Below are 9 point defects in crystals that contain bismuth. For each, the outward shift of the neighbours, maximum shift of a host atom and maximum gap near the Fermi level were calculated. The calculations used PBE+D3(BJ) in GPAW.

```
crystal   crystal structure                                                                defect  mean outward shift of neighbours (Å)  max. shift of a host atom (Å)  max. gap near the Fermi level (eV)
BiF5                   I4/m                             F vacancy (1-fold site), cell of 23 atoms                                   0.4                           0.44                                3.32
BiSeI                  Pnma                                           I vacancy, cell of 23 atoms                                  -0.1                           0.17                                1.04
BiSI                   Pnma                                    I-on-Bi antisite, cell of 24 atoms                                   0.2                           0.46                                0.95
BiSCl                  Pnma                                          Bi vacancy, cell of 23 atoms                                  -0.5                           2.24                                0.81
Bi4Te3S3                 Cm                             S vacancy (site 2 of 3), cell of 29 atoms                                  -0.1                           0.42                                0.55
Bi2Te3                 R-3m  Bi vacancy, +1% biaxial strain in the (0001) plane, cell of 34 atoms                                   0.0                           0.14                                0.46
CuBiSCl2               Cmcm                                    Bi-on-S antisite, cell of 30 atoms                                   0.3                           0.80                                0.43
Bi3Te2Se               P3m1                            Bi vacancy (site 4 of 6), cell of 35 atoms                                   0.0                           0.22                                0.29
Bi5SbTe6               P3m1                            Bi vacancy (site 2 of 5), cell of 35 atoms                                   0.0                           0.24                                0.21
```

The maximum gap near the Fermi level is largest for the F vacancy in BiF5 and smallest for the Bi vacancy in Bi5SbTe6. The values are 3.32 eV and 0.21 eV. Here the maximum gap near the Fermi level does not follow the maximum shift of a host atom in any clear pattern.